The table lists the density of states near the Fermi level and Fermi velocity of 10 crystals of three elements, calculated with r2SCAN+SOC in the unnamed plane-wave code. The calculations were performed on structures relaxed beforehand with r2SCAN. The mean atomic mass listed in the table is obtained from the formula and does not depend on the calculations.

```json
[
  {"crystal": "Ag2AuSn (P-6m2)", "mean atomic mass (u)": 132.85, "DOS within 0.2 eV of the Fermi level (states/eV per atom)": 0.3, "mean Fermi velocity (×10⁵ m/s)": 11.714},
  {"crystal": "AuPd2Sn (P-6m2)", "mean atomic mass (u)": 132.13, "DOS within 0.2 eV of the Fermi level (states/eV per atom)": 0.3, "mean Fermi velocity (×10⁵ m/s)": 6.865},
  {"crystal": "AgAuSn (R3m)", "mean atomic mass (u)": 141.18, "DOS within 0.2 eV of the Fermi level (states/eV per atom)": 0.3, "mean Fermi velocity (×10⁵ m/s)": 9.181},
  {"crystal": "LaBC (I4mm)", "mean atomic mass (u)": 53.91, "DOS within 0.2 eV of the Fermi level (states/eV per atom)": 0.4, "mean Fermi velocity (×10⁵ m/s)": 2.346},
  {"crystal": "InAgSn (R3m)", "mean atomic mass (u)": 113.80, "DOS within 0.2 eV of the Fermi level (states/eV per atom)": 0.4, "mean Fermi velocity (×10⁵ m/s)": 10.511},
  {"crystal": "Sc2AsTe (R-3m)", "mean atomic mass (u)": 73.11, "DOS within 0.2 eV of the Fermi level (states/eV per atom)": 0.5, "mean Fermi velocity (×10⁵ m/s)": 4.658},
  {"crystal": "Ti2SiGe (C2/m)", "mean atomic mass (u)": 49.11, "DOS within 0.2 eV of the Fermi level (states/eV per atom)": 0.5, "mean Fermi velocity (×10⁵ m/s)": 3.586},
  {"crystal": "IrRuSi2 (P4/mmm)", "mean atomic mass (u)": 87.36, "DOS within 0.2 eV of the Fermi level (states/eV per atom)": 0.6, "mean Fermi velocity (×10⁵ m/s)": 3.530},
  {"crystal": "TiNbC (R3m)", "mean atomic mass (u)": 50.93, "DOS within 0.2 eV of the Fermi level (states/eV per atom)": 0.7, "mean Fermi velocity (×10⁵ m/s)": 3.455},
  {"crystal": "TiVC (R3m)", "mean atomic mass (u)": 36.94, "DOS within 0.2 eV of the Fermi level (states/eV per atom)": 0.8, "mean Fermi velocity (×10⁵ m/s)": 2.842}
]
```

Mean atomic mass and Fermi velocity are positively correlated in this set: crystals whose mean atomic mass is higher mostly have a higher Fermi velocity. The trend does not hold for LaBC and Ti2SiGe. Although the mean atomic mass of LaBC, 53.91 u, is higher than that of Ti2SiGe, 49.11 u, the Fermi velocity of LaBC (2.346 ×10⁵ m/s) is lower than that of Ti2SiGe (3.586 ×10⁵ m/s). Although the mean atomic mass of Ag2AuSn, 132.85 u, is almost equal to that of AuPd2Sn, 132.13 u, their Fermi velocities differ clearly, at 11.714 ×10⁵ m/s and 6.865 ×10⁵ m/s. Ag2AuSn and LaBC mark the two ends of the Fermi velocity range, at 11.714 ×10⁵ m/s and 2.346 ×10⁵ m/s respectively. Separating the 3 crystals that contain silver from the others gives mean Fermi velocities of 10.469 ×10⁵ m/s and 3.897 ×10⁵ m/s, respectively.